### Table of degree of spin polarisation near the Fermi level, net spin moment per atom and density of states near the Fermi level: crystals of space group P4/mmm that contain nickel

Calculated with PBE in CP2K 2026.2: degree of spin polarisation near the Fermi level, net spin moment per atom and density of states near the Fermi level of 14 crystals of space group P4/mmm that contain nickel. The crystal structures were relaxed beforehand with PBEsol. The mean atomic mass is not a calculated result. It follows from the formula.

```json
[
  {"crystal": "Al4CoNiRh2", "mean atomic mass (u)": 54, "degree of spin polarisation (%)": 21.6, "net moment per atom (μB)": 0.035, "DOS within 0.2 eV of the Fermi level (states/eV per atom)": 0.495},
  {"crystal": "Al4CoNiIr2", "mean atomic mass (u)": 76, "degree of spin polarisation (%)": 25.2, "net moment per atom (μB)": 0.055, "DOS within 0.2 eV of the Fermi level (states/eV per atom)": 0.386},
  {"crystal": "La2HfNiO6", "mean atomic mass (u)": 61, "degree of spin polarisation (%)": 17.8, "net moment per atom (μB)": 0.074, "DOS within 0.2 eV of the Fermi level (states/eV per atom)": 0.155},
  {"crystal": "La2TiNiO6", "mean atomic mass (u)": 48, "degree of spin polarisation (%)": 12.9, "net moment per atom (μB)": 0.094, "DOS within 0.2 eV of the Fermi level (states/eV per atom)": 0.163},
  {"crystal": "La2NiSnO6", "mean atomic mass (u)": 55, "degree of spin polarisation (%)": 43.6, "net moment per atom (μB)": 0.171, "DOS within 0.2 eV of the Fermi level (states/eV per atom)": 0.104},
  {"crystal": "AlNi6Au", "mean atomic mass (u)": 72, "degree of spin polarisation (%)": 51.1, "net moment per atom (μB)": 0.260, "DOS within 0.2 eV of the Fermi level (states/eV per atom)": 1.073},
  {"crystal": "AlNi6Pt", "mean atomic mass (u)": 72, "degree of spin polarisation (%)": 58.8, "net moment per atom (μB)": 0.283, "DOS within 0.2 eV of the Fermi level (states/eV per atom)": 1.369},
  {"crystal": "NiPd", "mean atomic mass (u)": 83, "degree of spin polarisation (%)": 75.5, "net moment per atom (μB)": 0.554, "DOS within 0.2 eV of the Fermi level (states/eV per atom)": 1.526},
  {"crystal": "MnNi6Pt", "mean atomic mass (u)": 75, "degree of spin polarisation (%)": 50.3, "net moment per atom (μB)": 0.917, "DOS within 0.2 eV of the Fermi level (states/eV per atom)": 1.397},
  {"crystal": "FeNiAu2", "mean atomic mass (u)": 127, "degree of spin polarisation (%)": 73.5, "net moment per atom (μB)": 0.940, "DOS within 0.2 eV of the Fermi level (states/eV per atom)": 1.137},
  {"crystal": "Fe2Ni2N", "mean atomic mass (u)": 49, "degree of spin polarisation (%)": 66.9, "net moment per atom (μB)": 1.232, "DOS within 0.2 eV of the Fermi level (states/eV per atom)": 0.841},
  {"crystal": "FeCo2Ni", "mean atomic mass (u)": 58, "degree of spin polarisation (%)": 66.5, "net moment per atom (μB)": 1.627, "DOS within 0.2 eV of the Fermi level (states/eV per atom)": 0.837},
  {"crystal": "Fe6NiPt", "mean atomic mass (u)": 74, "degree of spin polarisation (%)": 60.3, "net moment per atom (μB)": 2.173, "DOS within 0.2 eV of the Fermi level (states/eV per atom)": 0.840},
  {"crystal": "Mn2CoNi", "mean atomic mass (u)": 57, "degree of spin polarisation (%)": 46.8, "net moment per atom (μB)": 2.207, "DOS within 0.2 eV of the Fermi level (states/eV per atom)": 0.713}
]
```

Sorting by density of states near the Fermi level brings out a trend. A higher density of states near the Fermi level generally means a higher degree of spin polarisation near the Fermi level. The tendency does not always hold. For MnNi6Pt, the density of states near the Fermi level is higher than for Fe2Ni2N (1.397 states/eV per atom against 0.841 states/eV per atom), and still its degree of spin polarisation near the Fermi level is lower (50.3 % against 66.9 %). Mean degree of spin polarisation near the Fermi level: 24.8 % for the 3 crystals that contain lanthanum, 54.2 % for the others.